# Crystals that contain manganese and their calculated density, maximum atomic spin moment and mean nearest-neighbour distance

Table 1 gives calculated values of density, maximum atomic spin moment and mean nearest-neighbour distance for 15 crystals that contain manganese. The calculations used optB86b-vdW and were run in VASP 6.6.1.

| crystal | density (g/cm³) | max. spin moment of an atom (μB) | mean nearest-neighbour distance (Å) |
|---|---|---|---|
| Mn3Pt (Cu3Au type) | 12.66 | 0.625 | 2.556 |
| Mn2Ni (P4/nmm) | 8.84 | 0.947 | 2.440 |
| Mn2Co (Fmmm) | 8.70 | 1.497 | 2.382 |
| Mn2CoPt (P4/mmm) | 12.73 | 1.555 | 2.546 |
| KMnCu3S4 (P-43m) | 3.65 | 2.661 | 2.316 |
| MnNiGe (P6_3/mmc) | 8.31 | 2.695 | 2.432 |
| MnFeNi2Ge2 (P-6m2) | 8.47 | 2.777 | 2.410 |
| MnNi2Si (Heusler) | 7.35 | 3.213 | 2.449 |
| MnFeNi6 (P4/mmm) | 8.78 | 3.231 | 2.478 |
| MnGaPt (P6_3/mmc) | 12.21 | 3.298 | 2.560 |
| MnPd (P4/mmm) | 9.41 | 3.653 | 2.687 |
| MnAu2 (I4/mmm) | 15.15 | 3.788 | 2.756 |
| MnFePd6 (P4/mmm) | 10.76 | 3.821 | 2.720 |
| MnPdSb (half-Heusler) | 8.01 | 3.850 | 2.671 |
| MnCuSb (half-Heusler) | 7.27 | 3.855 | 2.612 |

Crystals with a larger mean nearest-neighbour distance tend to have a larger maximum atomic spin moment. One exception concerns Mn3Pt and MnFeNi2Ge2. Of the two, Mn3Pt has the larger mean nearest-neighbour distance, at 2.556 Å compared with 2.410 Å. Its maximum atomic spin moment of 0.625 μB is nevertheless smaller than the 2.777 μB found for MnFeNi2Ge2. At 3.855 μB, the maximum atomic spin moment of MnCuSb is the largest in the set. At 0.625 μB, that of Mn3Pt is the smallest.